Here we collect 12 crystals that contain nitrogen together with their formation energy, Poisson's ratio, mean nearest-neighbour distance and estimated Vickers hardness. Every value was calculated with SevenNet-0, using SevenNet.

```
crystal,structure,formation energy (eV/atom),Poisson's ratio,mean nearest-neighbour distance (Å),estimated Vickers hardness (GPa)
AlN,zinc blende,-1.440,0.29,1.9053,14.7
AlB4N5,R3m,-1.042,0.28,1.5681,27.8
Al3Ga4InN8,Cm,-0.765,0.29,1.9416,13.5
AlGaB2N4,P3m1,-0.755,0.31,1.6537,17.2
AlGaInN3,Cc,-0.625,0.29,1.9599,12.5
AlGa3InN5,Imm2,-0.552,0.29,1.9765,12.2
AlGa9In2N12,Cm,-0.468,0.29,1.9648,12.2
AlGa2In3N6,Cm,-0.311,0.31,2.0190,10.0
GaInAsN,I2_12_12_1,-0.007,0.37,2.1956,2.8
In3AsPN,Imm2,0.024,0.36,2.4128,2.7
Ge3Sn3N8,Cc,0.092,0.31,1.9099,8.0
Ge3Sn3N8,R-3m,0.100,0.29,2.0601,12.3
```

The estimated Vickers hardness ranges from 2.7 GPa for In3AsPN up to 27.8 GPa for AlB4N5. If we compare two crystals, the one with the larger mean nearest-neighbour distance will in most cases have the lower estimated Vickers hardness.

Ge3Sn3N8 (R-3m) and Ge3Sn3N8 (Cc) go against this. Although Ge3Sn3N8 (R-3m) has the larger mean nearest-neighbour distance of the two (2.0601 Å and 1.9099 Å), its estimated Vickers hardness of 12.3 GPa is higher than the 8.0 GPa of Ge3Sn3N8 (Cc). The mean estimated Vickers hardness is 15.0 GPa for the 8 crystals that contain aluminium and 6.5 GPa for all the others.